## Crystals that contain germanium: calculated density and volume per atom

We report the density and volume per atom of 11 crystals that contain germanium. All values were obtained from r2SCAN calculations performed with the unnamed code.

```
crystal            density (g/cm³)  volume per atom (Å³)
ZrGe2SnO8 (P-1)               6.69                 10.00
Si4GeC3 (P3m1)                3.43                 13.38
TiVSi3Ge (C222)               5.18                 13.67
VIrRuGe (P4mm)               12.62                 13.71
GaRu3Ge2 (P-6m2)              8.62                 16.63
Ge3C (C2/m)                   5.67                 16.82
SiGeO4 (P-6m2)                2.44                 18.70
ThAu2Ge2 (P4/nmm)            12.43                 20.60
Si3Ge4Sn (Cm)                 4.44                 23.06
HfGeO4 (P-3m1)                3.48                 25.02
CdCuAgGeTe4 (I-4)             5.92                 30.37
```

No consistent trend connects the density with the volume per atom in the present data. For a crystal, the density follows from dividing the mean atomic mass by the volume per atom. A factor of 1.6605 converts the result from u per Å³ to g/cm³. Among the crystals considered, CdCuAgGeTe4 has the largest volume per atom (30.37 Å³), while ZrGe2SnO8 has the smallest (10.00 Å³).